## Computed effective hole mass and band gap of crystals of two elements

The table lists the effective hole mass and band gap of 8 crystals of two elements, calculated with TPSS in Quantum ESPRESSO. The geometries were taken from an earlier relaxation with r2SCAN. Values of the mean atomic mass were taken from the formula of each crystal rather than from the calculations.

```
crystal  structure  mean atomic mass (u)  hole mass (mₑ)  band gap (eV)
HgF2      fluorite                 79.53           2.522           1.12
BaO      rock salt                 76.66           1.031           2.15
HfO2      fluorite                 70.16           0.719           3.94
SrO      rock salt                 51.81           0.855           3.45
ZrO2      fluorite                 41.07           0.710           3.54
KS           P-62m                 35.58           1.965           1.77
MgO       wurtzite                 20.15           1.030           3.71
MgO      rock salt                 20.15           0.874           5.15
```

A larger band gap was, as a rule, accompanied by a smaller effective hole mass. One deviation concerned MgO (rock salt) and ZrO2. Although MgO (rock salt) had the larger band gap, with 5.15 eV against 3.54 eV, its effective hole mass (0.874 mₑ) was larger than that of ZrO2 (0.710 mₑ). Among these crystals, the effective hole mass was largest for HgF2, with 2.522 mₑ, and smallest for ZrO2, with 0.710 mₑ.